### Elastic constant C12 and shear modulus of crystals with the rock-salt structure

For 7 crystals with the rock-salt structure, the elastic constant C12 and shear modulus were calculated at the PW91 level using GPAW 26.7.0. The results are collected in the following table.

```
crystal  C12 (GPa)  shear modulus (GPa)
NaH           12.9                19.35
SnTe           3.7                27.66
SnSe          12.0                30.19
NaF           22.9                30.98
SnS           16.4                31.82
YSe           21.9                32.69
MgO           91.1               119.20
```

Crystals with a higher elastic constant C12 tend to have a higher shear modulus as well. Compare NaH and SnTe: the elastic constant C12 is 12.9 GPa for NaH and 3.7 GPa for SnTe, so NaH has the higher elastic constant C12. Its shear modulus, however, is lower: 19.35 GPa against 27.66 GPa. Consider SnS 31.82 GPa, SnSe 30.19 GPa, SnTe 27.66 GPa. Only one element is exchanged, each time for the next one down the group, and the shear modulus falls every time.